# Crystals that contain gallium and their calculated effective hole mass, minimum direct gap and shear modulus

Listed below are the effective hole mass, minimum direct gap and shear modulus of 10 crystals that contain gallium, as calculated in VASP with rev-vdW-DF2.

```
crystal,structure,hole mass (mₑ),minimum direct gap (eV),shear modulus (GPa)
Ga2TeSe,P6_3mc,0.2,0.34,16.2
GaIn3S4,Cm,0.2,0.67,16.5
GaBP2,P-6m2,0.6,0.97,23.3
GaS,R-3m,0.4,1.38,22.5
GaBAsN,Amm2,0.3,1.47,32.8
Ga2SeS,Cm,0.3,1.50,17.0
GaS,P6_3/mmc,0.4,1.53,21.2
GaInS2,Cm,0.4,1.69,21.6
Mg2Ga2Te2S3,P-3m1,0.3,1.77,21.6
GaB5N6,P-62m,0.9,3.82,78.0
```

The highest shear modulus in the table belongs to GaB5N6, at 78.0 GPa, while the lowest is that of Ga2TeSe, at 16.2 GPa. As a general tendency, rather than a rule, the crystals with a larger effective hole mass are also those with a higher shear modulus. Compared with GaBAsN, GaS (P6_3/mmc) has the larger effective hole mass (0.4 mₑ against 0.3 mₑ) and nevertheless the lower shear modulus (21.2 GPa against 32.8 GPa), contrary to the tendency. Averaged over the 3 crystals that contain boron, the shear modulus is 44.7 GPa. For the others, the mean is 19.5 GPa.